## Calculation record: energy above the bulk and work function of single layers

This table contains 12 single layers. For each, the energy above the bulk and work function were calculated with PBE+D3(BJ) in GPAW.

```
crystal      energy above the bulk (J/m²)  work function (eV)
W4Te7Se                               0.6               4.322
LiTa2S4                               0.6               5.776
HfTeS                                 0.4               4.886
ZrSnSe4                               0.4               5.828
HfSnSe4                               0.4               5.770
NbO2                                  0.5               7.038
TiMoS4                                0.6               6.115
TiSnSe4                               0.4               5.725
Ta2PdSe5                              0.5               5.024
Sn2Pb2Se3S3                           0.4               5.533
Ta2ReMoS8                             0.6               5.465
Hf3TaSe7S                             0.5               4.972
```

Within this table, knowing the work function of a crystal does not indicate its energy above the bulk. In the table, the work function of NbO2 (7.038 eV) is the largest, and that of W4Te7Se (4.322 eV) the smallest.